## Calculated lattice parameter c and mean nearest-neighbour distance of crystals of space group Pnnm

For 11 crystals of space group Pnnm we have calculated the lattice parameter c and mean nearest-neighbour distance with CHGNet 0.3.0, using the chgnet package, and the results are collected in the following table. Unlike the other columns, the mean atomic mass is not calculated but follows from the formula alone.

| crystal | c (Å) | mean atomic mass (u) | mean nearest-neighbour distance (Å) |
|---|---|---|---|
| CuAuSn2 | 4.25 | 124.48 | 2.7046 |
| NiSb2 | 3.95 | 100.74 | 2.5683 |
| LaAuO2 | 3.84 | 91.97 | 2.1196 |
| RuSe2 | 3.73 | 86.34 | 2.4970 |
| CoNiAs2 | 3.60 | 66.87 | 2.3881 |
| FeSb2 | 3.10 | 99.79 | 2.5839 |
| PtGe2 | 3.06 | 113.45 | 2.5110 |
| RuP2 | 3.05 | 54.34 | 2.2679 |
| AlGaCu2O4 | 2.95 | 35.97 | 1.8938 |
| Fe2C | 2.92 | 41.23 | 1.9217 |
| PtSi2 | 2.82 | 83.75 | 2.3977 |

On the whole, the mean atomic mass is higher where the lattice parameter c is larger. This is a tendency, not a strict law. One departure from the rule is found in LaAuO2, whose lattice parameter c of 3.84 Å is larger than the 3.06 Å of PtGe2, while its mean atomic mass of 91.97 u is lower than the 113.45 u of PtGe2. Another departure concerns RuSe2 and FeSb2. Although RuSe2 has the larger lattice parameter c of the two, 3.73 Å as opposed to 3.10 Å, it shows the lower mean atomic mass: 86.34 u against 99.79 u for FeSb2.